### Table of band gap and electron affinity for films that contain cadmium

The band gap and electron affinity given here for 9 films that contain cadmium came from AM05 calculations run in SIESTA. The crystal structures had been relaxed with PBEsol before these calculations.

| crystal | crystal structure | film | band gap (eV) | electron affinity (eV) |
|---|---|---|---|---|
| SrCaCd4Sb4(010) | C2/m | 9.4 Å | 0.870 | 2.954 |
| Zn2CdSeS2(100) | Imm2 | 5.9 Å | 2.226 | 3.533 |
| Cd3Te2Se(100) | I-4m2 | 6.8 Å | 1.584 | 3.576 |
| CdSiCS(11-20) | P3m1 | 6.7 Å | 0.964 | 3.630 |
| Cd2Hg2Te3Se(11-20) | P3m1 | 9.1 Å | 1.344 | 3.963 |
| ZnCdSe2(11-20) | R3m | 10.3 Å | 1.719 | 3.980 |
| CdHg2Te3(010) | Imm2 | 13.8 Å | 0.848 | 4.080 |
| CdSnO3(11-20) | R-3 | 11.0 Å | 1.106 | 5.618 |
| CdAs2O6(11-20) | P-31m | 9.8 Å | 1.438 | 6.008 |

In this set, the electron affinity did not follow the band gap in any clear way. At the two ends of the range of electron affinity stood CdAs2O6(11-20) with 6.008 eV and SrCaCd4Sb4(010) with 2.954 eV.